# Table: elastic constant C33, volume per atom and shear modulus of crystals of space group R-3m

For 13 crystals of space group R-3m, the table lists elastic constant C33, volume per atom and shear modulus. These are calculated values, obtained with PBE in the unnamed plane-wave code. The mean atomic mass isn't a calculated result, of course: it follows directly from the formula.

\begin{tabular}{lrrrr}
\hline
crystal & C33 (GPa) & volume per atom (Å³) & shear modulus (GPa) & mean atomic mass (u) \\
\hline
Bi & 29 & 36.853 & 12 & 209 \\
KBiS2 & 60 & 27.877 & 23 & 78 \\
CdPbSe2 & 78 & 26.640 & 21 & 119 \\
RbKCu2O3 & 21 & 25.436 & 6 & 43 \\
MgGa2As2 & 107 & 21.988 & 32 & 63 \\
MgGa2P2 & 132 & 19.772 & 41 & 45 \\
Al2AsP & 145 & 17.436 & 47 & 40 \\
Al4CuIr & 183 & 16.718 & 44 & 61 \\
Cr7Mo6 & 403 & 13.670 & 79 & 72 \\
In2CN & 248 & 13.591 & 72 & 64 \\
HfGeN2 & 329 & 12.957 & 97 & 70 \\
InAlN2 & 444 & 10.714 & 123 & 42 \\
MgZn3O4 & 288 & 10.018 & 68 & 36 \\
\hline
\end{tabular}

Broadly, the higher the shear modulus, the higher the elastic constant C33, though the rule is not strict. The trend breaks down for KBiS2 and CdPbSe2. Although KBiS2 has the higher shear modulus of the two (23 GPa and 21 GPa), its elastic constant C33 is lower than that of CdPbSe2 (60 GPa and 78 GPa). InAlN2 has the highest shear modulus in the table, at 123 GPa, and RbKCu2O3 the lowest, at 6 GPa. Split the table into the 3 crystals that contain nitrogen and the rest, and the mean shear modulus is 97 GPa in the first group and 37 GPa in the second.